Calculated work function, surface energy and mean nearest-neighbour distance of films that contain germanium

This table gives 14 films that contain germanium and their work function, surface energy and mean nearest-neighbour distance. All values come from PBE calculations run in GPAW 26.7.0.

| crystal | crystal structure | film | work function (eV) | surface energy (J/m²) | mean nearest-neighbour distance (Å) |
|---|---|---|---|---|---|
| CoNiSiGe(010) | Pmn2_1 | 16.0 Å | 4.68 | 2.1 | 2.318 |
| CoGe(001) | P2_13 | 11.6 Å | 4.50 | 1.3 | 2.373 |
| CoGe2(10-10) | CdI2 type | 5.3 Å | 4.55 | 0.4 | 2.397 |
| NiPd2RuGe2(001) | P-4m2 | 13.0 Å | 4.65 | 1.2 | 2.497 |
| NiPtGe2(100) | Pmn2_1 | 3.7 Å | 4.90 | 0.9 | 2.492 |
| GePb(110) | zinc blende | 11.4 Å | 4.31 | 0.5 | 2.777 |
| ZrTiGe2(11-20) | P-6m2 | 4.0 Å | 4.09 | 1.7 | 2.636 |
| TiNbGe4(110) | F222 | 6.6 Å | 4.34 | 1.3 | 2.560 |
| NbGe2(0001) | P6_222 | 6.8 Å | 4.23 | 1.8 | 2.693 |
| Si2Ge2SnC(010) | Imm2 | 7.8 Å | 4.47 | 0.9 | 2.239 |
| LaRhGe3(100) | I4mm | 8.9 Å | 4.05 | 0.9 | 2.599 |
| MoSiGe(110) | I4mm | 7.0 Å | 4.21 | 1.9 | 2.581 |
| LiGe(110) | I4_1/a | 10.5 Å | 3.73 | 0.5 | 2.643 |
| RhGe(11-20) | wurtzite | 3.7 Å | 4.77 | 0.3 | 2.461 |

Crystals with a larger work function mostly have a smaller mean nearest-neighbour distance. NiPtGe2(100) and Si2Ge2SnC(010) are an exception. NiPtGe2(100) has the larger work function (4.90 eV against 4.47 eV). Yet its mean nearest-neighbour distance is larger, at 2.492 Å against 2.239 Å. GePb(110) and LaRhGe3(100) likewise depart from the pattern. Although GePb(110) has a larger work function (4.31 eV versus 4.05 eV), its mean nearest-neighbour distance is larger (2.777 Å versus 2.599 Å). The smallest mean nearest-neighbour distance is found for Si2Ge2SnC(010), with 2.239 Å. The largest is found for GePb(110), with 2.777 Å.